# Minimum direct gaps of crystals that contain selenium

To get a feel for how such data can be read, we start from a table of 8 crystals that contain selenium. Their minimum direct gaps were calculated with PBE+U in Quantum ESPRESSO. It is important to know that the atomic positions and cell shapes came from an earlier relaxation with PBEsol. The mean atomic mass is listed only for comparison, since it can be found from the formula without any calculation.

| crystal | minimum direct gap (eV) | mean atomic mass (u) |
|---|---|---|
| LiSbSeO (R3m) | 1.9 | 56 |
| MgZn2Se3 (I-4m2) | 1.8 | 65 |
| LiCoSeO (R3m) | 1.9 | 40 |
| Zn2Cd2SeS3 (P3m1) | 0.9 | 66 |
| Zn2SeS (P-4m2) | 1.8 | 60 |
| Cd2SeSO8 (Amm2) | 2.6 | 39 |
| NaSbSeO (R3m) | 1.8 | 60 |
| CuSbSeO (R3m) | 1.3 | 70 |

If we sort the table by minimum direct gap, Cd2SeSO8 comes out on top with 2.6 eV, and Zn2Cd2SeS3 sits at the bottom with 0.9 eV. In most cases, the crystal with the larger minimum direct gap of a pair is also the one whose mean atomic mass is lower, so one property tends to fall as the other rises. Not every pair follows the trend, however. CuSbSeO has a larger minimum direct gap than Zn2Cd2SeS3, with 1.3 eV compared with 0.9 eV, but its mean atomic mass of 70 u is higher than the 66 u of Zn2Cd2SeS3.